Crystals of the CsCl type: density of states near the Fermi level and Fermi velocity

For this part of the report we calculated the density of states near the Fermi level and Fermi velocity of 6 crystals of the CsCl type using WC in FLEUR, and the results are collected in the table. We did not relax the structures in this step. They had already been relaxed with LDA. Only the mean atomic mass is not a calculated result here. It follows from the formula alone.

```
crystal,DOS within 0.2 eV of the Fermi level (states/eV per atom),mean atomic mass (u),mean Fermi velocity (×10⁵ m/s)
TmZn,3.56,117,0.879
VRu,1.48,76,3.262
AlRu,0.77,64,5.721
AlCo,0.38,43,3.367
AlCu,0.30,45,8.920
AlRh,0.26,65,5.819
```

Crystals with a higher density of states near the Fermi level mostly have a lower Fermi velocity. One case that goes against this is AlRu compared with AlCo. With a density of states near the Fermi level of 0.77 states/eV per atom against 0.38 states/eV per atom, AlRu has the higher density of states near the Fermi level, but its Fermi velocity of 5.721 ×10⁵ m/s is higher than the 3.367 ×10⁵ m/s of AlCo. Of all the crystals in the table, AlCu has the highest Fermi velocity (8.920 ×10⁵ m/s) and TmZn the lowest (0.879 ×10⁵ m/s).